**Surface energy and work function for a set of films with (110) faces that contain silver**

The table below lists the surface energy and work function of 14 films with (110) faces that contain silver, as calculated with PBEsol in Quantum ESPRESSO.

```
crystal,crystal structure,film,surface energy (J/m²),work function (eV)
AgW4(110),I4/mmm,6.8 Å,2.8,5.0
TiCu2AgW(110),I4mm,3.8 Å,1.9,4.2
Ti2CuAg(110),P4mm,4.5 Å,1.9,4.3
ZrAg(110),P4/nmm,9.7 Å,1.7,4.2
AlNiCuAg(110),P4mm,6.2 Å,1.5,4.6
NiAg3(110),P4/mmm,8.0 Å,1.3,4.6
AlCu2Ag2(110),I4mm,4.2 Å,1.3,4.6
Al2CuAg(110),P4mm,4.0 Å,1.2,4.4
NiCuAgSn(110),F-43m,4.4 Å,1.1,4.3
MgAg(110),CsCl type,7.0 Å,1.0,4.0
LiCdAg2(110),Heusler,6.9 Å,0.9,4.0
CdAg(110),CsCl type,9.4 Å,0.9,4.5
AgSe(110),zinc blende,8.3 Å,0.4,5.7
NaAgO(110),half-Heusler,9.9 Å,0.2,3.5
```

AgW4(110) stands at the upper end of the range, with a surface energy of 2.8 J/m², and NaAgO(110) at the lower end, with 0.2 J/m². The surface energy and the work function show no discernible correlation here.